Results: distance to the site's neighbours and maximum gap near the Fermi level of lead-doped crystals

The table below lists the distance to the site's neighbours and maximum gap near the Fermi level of 14 lead-doped crystals, all calculated with PBEsol in VASP 6.6.1.

| crystal | crystal structure | defect | mean distance to neighbours (Å) | max. gap near the Fermi level (eV) |
|---|---|---|---|---|
| Al5InN6 | Cm | Pb-doped, cell of 24 atoms | 2.262 | 1.223 |
| InN | zinc blende | Pb-doped, cell of 32 atoms | 2.217 | 0.257 |
| Al3InSbP3 | Pmm2 | Pb-doped, cell of 32 atoms | 2.688 | 0.225 |
| NaTlF2 | R-3m | Pb-doped, cell of 28 atoms | 2.441 | 2.111 |
| Ga2In3N5 | Cm | Pb-doped, cell of 30 atoms | 2.229 | 0.373 |
| AlGa2In2P5 | R3m | Pb-doped, cell of 30 atoms | 2.638 | 0.669 |
| Al2InP3 | P3m1 | Pb-doped, −2.4% biaxial strain in the (0001) plane, cell of 24 atoms | 2.621 | 0.322 |
| GeBiSbTe4 | – | Pb-doped, sheet, cell of 28 atoms | 3.160 | 0.775 |
| Sc3InN4 | P2/c | Pb-doped, cell of 32 atoms | 2.390 | 0.669 |
| Na3Sb | P6_3/mmc | Pb-doped, cell of 24 atoms | 3.367 | 0.578 |
| Ba2ZrTiO6 | Fm-3m | Pb-doped, cell of 40 atoms | 2.873 | 2.389 |
| Sc3In2N5 | C2/m | Pb-doped, cell of 30 atoms | 2.391 | 0.888 |
| LuAgO2 | R-3m | Pb-doped, cell of 28 atoms | 2.349 | 1.672 |
| AgCl | rock salt | Pb-doped, cell of 32 atoms | 2.857 | 0.932 |

Set against each other, the distance to the site's neighbours and the maximum gap near the Fermi level of these crystals show no clear connection. Of the crystals in the table, 8 contain indium. Their mean maximum gap near the Fermi level is 0.578 eV, while that of the others is 1.409 eV.